**Data for point defects in crystals that contain aluminium: defect formation energy, maximum shift of a host atom and outward shift of the neighbours**

Below are 10 point defects in crystals that contain aluminium with their defect formation energy, maximum shift of a host atom and outward shift of the neighbours. All values are calculated, with MACE-MPA-0 in MACE 0.3.16.

```json
[
  {"crystal": "Al2GaN3", "crystal structure": "Cmc2_1", "defect": "Al-on-Ga antisite, cell of 24 atoms", "defect formation energy (eV)": -1.855, "max. shift of a host atom (Å)": 0.05, "mean outward shift of neighbours (Å)": -0.048},
  {"crystal": "Al2CoRh", "crystal structure": "P4/mmm", "defect": "Rh-on-Co antisite, cell of 32 atoms", "defect formation energy (eV)": -0.963, "max. shift of a host atom (Å)": 0.04, "mean outward shift of neighbours (Å)": 0.042},
  {"crystal": "Y3Sc2AlN6", "crystal structure": "P3m1", "defect": "Y-on-Sc antisite (site 2 of 2), cell of 36 atoms", "defect formation energy (eV)": 0.634, "max. shift of a host atom (Å)": 0.07, "mean outward shift of neighbours (Å)": 0.070},
  {"crystal": "AlCu", "crystal structure": "R-3m", "defect": "Al vacancy, cell of 31 atoms", "defect formation energy (eV)": 0.839, "max. shift of a host atom (Å)": 0.07, "mean outward shift of neighbours (Å)": -0.032},
  {"crystal": "AlIn5As6", "crystal structure": "Cm", "defect": "Al-on-As antisite (site 1 of 6), cell of 24 atoms", "defect formation energy (eV)": 1.498, "max. shift of a host atom (Å)": 0.04, "mean outward shift of neighbours (Å)": -0.027},
  {"crystal": "GaAlAs2", "crystal structure": "R3m", "defect": "Ga-on-As antisite (next to 1 Al and 3 Ga), cell of 64 atoms", "defect formation energy (eV)": 1.548, "max. shift of a host atom (Å)": 0.02, "mean outward shift of neighbours (Å)": 0.015},
  {"crystal": "AlIn3P4", "crystal structure": "P-43m", "defect": "P-on-In antisite, cell of 32 atoms", "defect formation energy (eV)": 1.764, "max. shift of a host atom (Å)": 0.24, "mean outward shift of neighbours (Å)": -0.244},
  {"crystal": "AlGaSbP", "crystal structure": "R3m", "defect": "P vacancy, cell of 27 atoms", "defect formation energy (eV)": 2.231, "max. shift of a host atom (Å)": 1.72, "mean outward shift of neighbours (Å)": -0.433},
  {"crystal": "Al2AsP", "crystal structure": "P-4m2", "defect": "Al-on-As antisite, cell of 32 atoms", "defect formation energy (eV)": 2.681, "max. shift of a host atom (Å)": 0.09, "mean outward shift of neighbours (Å)": 0.082},
  {"crystal": "Al2B3N5", "crystal structure": "C2", "defect": "N vacancy (site 1 of 3), cell of 29 atoms", "defect formation energy (eV)": 4.570, "max. shift of a host atom (Å)": 0.36, "mean outward shift of neighbours (Å)": 0.114}
]
```

The outward shift of the neighbours of the N vacancy in Al2B3N5, 0.114 Å, is the largest in the table, and that of the P vacancy in AlGaSbP, -0.433 Å, is the smallest. In these data the outward shift of the neighbours shows no clear dependence on the defect formation energy. Averaged over the 3 crystals that contain phosphorus, the outward shift of the neighbours is -0.198 Å. For the rest it is 0.019 Å.

The defects are neutral, and their energies are for atoms exchanged with the pure elements.